### Computed mean nearest-neighbour distances for crystals of space group C2/m that contain ruthenium

Below are 9 crystals of space group C2/m that contain ruthenium. Their mean nearest-neighbour distances were calculated with PET-OMat-S. The program was UPET 0.3.1. The mean atomic mass comes from the formula alone. No calculation was needed for it.

```
crystal   mean atomic mass (u)  mean nearest-neighbour distance (Å)
Ni3RuSi8                    42                               2.3608
MnRu3O8                     41                               1.9387
Co2IrRu                    103                               2.5774
Co5Ru                       66                               2.4873
Rh2Ru5                     102                               2.6738
ZrRuN2                      55                               2.1646
RhRu                       102                               2.6703
Sr3Ru2S7                    57                               2.5204
Rh5Ru                      103                               2.6799
```

The largest mean nearest-neighbour distance in the table belongs to Rh5Ru, at 2.6799 Å. The smallest belongs to MnRu3O8, at 1.9387 Å. As a rule, a larger mean nearest-neighbour distance goes with a higher mean atomic mass in this table. Not every pair follows the trend. For Rh2Ru5, the mean nearest-neighbour distance is 2.6738 Å and the mean atomic mass is 102 u. For Co2IrRu, they are 2.5774 Å and 103 u. So Rh2Ru5 has the larger mean nearest-neighbour distance but the lower mean atomic mass.